# Crystals of three elements and their mean nearest-neighbour distance, density and formation energy

This table covers mean nearest-neighbour distance, density and formation energy for 7 crystals of three elements. The numbers come from calculations. They were run in VASP 6.6.1 with PBE. One column is not computed: the mean atomic mass. It is taken from the formula. Volumes from PBE tend to be a little too large. Densities are then a little too low.

```
crystal,mean nearest-neighbour distance (Å),mean atomic mass (u),density (g/cm³),formation energy (eV/atom)
AlCo2Bi (P2_1),2.482,88.46,9.684,0.14
InTlBi2 (P4/mmm),3.470,184.29,9.762,0.02
Mg4As2S (P3m1),2.480,39.87,2.403,-0.57
Pt8Si7Ge (Pm),2.441,114.37,12.200,-0.64
Y4As2Te3 (P-43m),2.948,98.70,4.292,-0.85
GaInO3 (R3m),1.959,46.51,6.202,-1.22
Zr4MoN5 (R-3m),2.261,53.09,7.523,-1.43
```

There is a trend here. Where the formation energy is higher, the mean nearest-neighbour distance is mostly larger as well. Not every pair fits. Mg4As2S has the higher formation energy, -0.57 eV/atom compared with -0.85 eV/atom for Y4As2Te3. Its mean nearest-neighbour distance, 2.480 Å, is smaller than the 2.948 Å of Y4As2Te3. The top value of the formation energy belongs to AlCo2Bi: 0.14 eV/atom. The bottom value belongs to Zr4MoN5: -1.43 eV/atom.